We ran PET-MAD-S 1.6 calculations in UPET 0.3.1 for 11 crystals of space group P3m1. The table shows the resulting mean nearest-neighbour distance and density. The mean atomic mass is taken from the formula. It is not a result of the calculations. Keep in mind that some of these crystals exist only on paper. Calculations like these cannot tell whether all of them can be made.

```
crystal      mean atomic mass (u)  mean nearest-neighbour distance (Å)  density (g/cm³)
AlGa3In2As6                 76.28                                 2.49            5.128
ZnCd2Te3                   112.17                                 2.74            5.663
AlGaInH9                    18.38                                 1.73            2.689
BaSrZnAs2                   88.03                                 2.88            4.977
Al2InSb2P                   73.88                                 2.60            4.378
SiSnPb4                    162.60                                 2.82            7.416
Zn2CdTe3                   104.33                                 2.67            5.653
Si6GeC                      31.64                                 2.19            2.944
GaAs3N4                     43.81                                 1.93            4.308
Cd4TeSe3                   101.77                                 2.68            5.563
CuPt                       129.31                                 2.59           15.742
```

Of all crystals in the table, BaSrZnAs2 has the largest mean nearest-neighbour distance (2.88 Å). AlGaInH9 has the smallest mean nearest-neighbour distance (1.73 Å). As a rule, a larger mean nearest-neighbour distance comes with a higher mean atomic mass. There may be exceptions. Take BaSrZnAs2 and CuPt. The mean nearest-neighbour distance of BaSrZnAs2 is larger (2.88 Å vs. 2.59 Å), but its mean atomic mass is lower (88.03 u vs. 129.31 u). This goes against the trend.